**Crystals that contain magnesium and their effective electron mass, effective hole mass and formation energy**

Below are 17 crystals that contain magnesium. For each, the effective electron mass, effective hole mass and formation energy are given. The values come from LDA calculations in SIESTA.

```
crystal               electron mass (mₑ)  hole mass (mₑ)  formation energy (eV/atom)
Mg2CdHg2Te5 (I-4m2)                0.063             0.2                     -0.4164
MgHgTeSe (R3m)                     0.045             0.1                     -0.6241
Mg2Zn3CdTe2Se4 (Cm)                0.115             0.3                     -0.6670
MgZnCdTeSe2 (Cmc2_1)               0.116             0.3                     -0.6676
MgPbSe2 (R3m)                      0.496             0.6                     -0.7127
BaMg2Sb2 (P-3m1)                   0.301             0.2                     -0.8397
MgZnSe2 (R3m)                      0.126             0.3                     -0.9036
Mg5HgTe3S3 (P3m1)                  0.166             0.4                     -0.9422
Mg5Te4S (R3m)                      0.229             0.5                     -0.9481
Mg4Te2SeS (P4mm)                   0.254             0.5                     -1.1219
Mg3TeSeS (P3m1)                    0.204             0.5                     -1.1688
Mg3Se2S (Cmc2_1)                   0.197             0.6                     -1.3575
KMgHBr2 (Pmmm)                     0.792             1.4                     -1.4944
CaMgSe2 (C2/m)                     0.227             0.4                     -1.6201
Ca2MgSe3 (P-3m1)                   0.389             0.4                     -1.9079
Mg2Zn5CdO8 (Cm)                    0.204             0.8                     -1.9985
Mg3CdO4 (Cm)                       0.294             2.2                     -2.6377
```

The highest formation energy belongs to Mg2CdHg2Te5, at -0.4164 eV/atom. The lowest formation energy belongs to Mg3CdO4, at -2.6377 eV/atom. The formation energy and the effective hole mass tend to move in opposite directions. A higher formation energy usually comes with a smaller effective hole mass. Compare MgPbSe2 and CaMgSe2. The formation energy of MgPbSe2 is higher: -0.7127 eV/atom against -1.6201 eV/atom. But its effective hole mass is larger: 0.6 mₑ against 0.4 mₑ. Likewise, the formation energy of Mg5Te4S, -0.9481 eV/atom, is higher than that of Ca2MgSe3, -1.9079 eV/atom. The effective hole mass of Mg5Te4S is larger, however: 0.5 mₑ compared with 0.4 mₑ. For the 8 crystals that contain tellurium, the formation energy averages -0.8195 eV/atom. The remaining crystals average -1.4969 eV/atom.